Calculated basal-plane Drude plasma energy, basal-plane product of resistivity and mean free path and lattice parameter a of crystals of the WC type

The table gives the basal-plane Drude plasma energy, basal-plane product of resistivity and mean free path and lattice parameter a calculated for 6 crystals of the WC type. The calculations were performed with VASP at the LDA level.

| crystal | basal-plane Drude plasma energy (eV) | basal-plane product of resistivity and mean free path (×10⁻¹⁶ Ω m²) | a (Å) |
|---|---|---|---|
| WP | 5.681 | 11.8 | 3.204 |
| MoP | 5.308 | 12.4 | 3.198 |
| WC | 3.501 | 22.2 | 2.891 |
| NbP | 2.089 | 41.9 | 3.287 |
| TaP | 1.958 | 56.3 | 3.270 |
| NbAs | 1.708 | 62.1 | 3.375 |

A larger basal-plane product of resistivity and mean free path is generally accompanied by a larger lattice parameter a, although the trend is not strict. A deviation is observed for WC compared with WP. Its basal-plane product of resistivity and mean free path is larger (22.2 ×10⁻¹⁶ Ω m² against 11.8 ×10⁻¹⁶ Ω m²), but its lattice parameter a (2.891 Å) is smaller than that of WP (3.204 Å). The largest lattice parameter a in the table is found for NbAs (3.375 Å), and the smallest for WC (2.891 Å).